### A worked example: density and volume per atom in crystals of the CsCl type that contain boron

We calculated the density and volume per atom of 11 crystals of the CsCl type that contain boron with PBE, running the calculations in VASP. The table gathers the results. Note the difference in origin: the mean atomic mass follows from the formula, not from the calculations.

<table>
<tr><th>crystal</th><th>density (g/cm³)</th><th>volume per atom (Å³)</th><th>mean atomic mass (u)</th></tr>
<tr><td>BBi</td><td>9.50</td><td>19.21</td><td>110</td></tr>
<tr><td>HfB</td><td>11.65</td><td>13.49</td><td>95</td></tr>
<tr><td>GdB</td><td>8.17</td><td>17.08</td><td>84</td></tr>
<tr><td>BTe</td><td>6.82</td><td>16.85</td><td>69</td></tr>
<tr><td>ZrB</td><td>6.10</td><td>13.89</td><td>51</td></tr>
<tr><td>YB</td><td>4.99</td><td>16.60</td><td>50</td></tr>
<tr><td>SrB</td><td>3.77</td><td>21.70</td><td>49</td></tr>
<tr><td>BAs</td><td>5.61</td><td>12.70</td><td>43</td></tr>
<tr><td>GaB</td><td>5.49</td><td>12.19</td><td>40</td></tr>
<tr><td>TiB</td><td>4.50</td><td>10.82</td><td>29</td></tr>
<tr><td>BF</td><td>2.26</td><td>10.96</td><td>15</td></tr>
</table>

- For volume per atom, the table runs from 10.82 Å³ for TiB up to 21.70 Å³ for SrB.
- Sort the rows by mean atomic mass and the volume per atom mostly climbs along with it, so a higher mean atomic mass usually means a larger volume per atom.
- The trend breaks for HfB and SrB: HfB has a higher mean atomic mass (95 u, against 49 u for SrB), but the volume per atom of HfB is smaller, at 13.49 Å³ against 21.70 Å³.
- In TiB 10.82 Å³, ZrB 13.89 Å³, HfB 13.49 Å³, a single element moves down its group at each step, yet the volume per atom goes up at some steps and down at others.